### Crystals of two elements and their calculated net spin moment per atom and Fermi velocity

This table holds calculated values of the net spin moment per atom and Fermi velocity for 12 crystals of two elements, obtained with MS2 in GPAW. For the structures, we rely on a prior relaxation with PBEsol.

| crystal | net moment per atom (μB) | mean Fermi velocity (×10⁵ m/s) |
|---|---|---|
| CrTe (NiAs type) | 1.83 | 3.94 |
| GaFe3 (Fm-3m) | 1.64 | 2.80 |
| Co3Rh (P-6m2) | 1.42 | 3.18 |
| Co3Pd (P-6m2) | 1.38 | 4.42 |
| Co2Ir (CdI2 type) | 1.37 | 3.39 |
| FeAs (rock salt) | 1.23 | 4.23 |
| CoPd (Pmma) | 1.14 | 4.13 |
| Co2W (P-3m1) | 1.01 | 4.59 |
| CoNi3 (Cu3Au type) | 1.00 | 4.28 |
| CoCu3 (Cmmm) | 0.46 | 5.32 |
| CoGe (CsCl type) | 0.45 | 8.06 |
| FeAs (NiAs type) | 0.32 | 4.08 |

CrTe has the largest net spin moment per atom in the table, 1.83 μB, and FeAs (NiAs type) has the smallest, 0.32 μB. Where the net spin moment per atom is larger, the Fermi velocity is mostly lower. The tendency does not hold for Co3Pd and FeAs (NiAs type). With 1.38 μB against 0.32 μB, Co3Pd has the larger net spin moment per atom, yet its Fermi velocity is higher: 4.42 ×10⁵ m/s against 4.08 ×10⁵ m/s.